For 9 single layers, the table reports band gap and effective electron mass as obtained from calculations with PBE+D3(BJ). These calculations were carried out in VASP 6.6.1.

```
crystal,band gap (eV),electron mass (mₑ)
Cu2WS4,1.62,1.381
BiTeCl,1.85,0.150
HfPtSe2S2,0.55,0.424
Mo2Se3S,1.57,0.619
NbBiC2,0.89,0.291
AgSbBr4,1.44,0.438
LaScTe3,0.80,1.416
SbAsI6,2.05,0.362
Ga6Te3Se2S,0.50,0.304
```

SbAsI6 shows the largest band gap in the table, with 2.05 eV. Ga6Te3Se2S lies at the other end, with 0.50 eV. Knowing the band gap of a crystal in this table says little about its effective electron mass. Crystals that contain selenium number 3 in this table. Their mean band gap is 0.87 eV, compared with 1.44 eV for the others.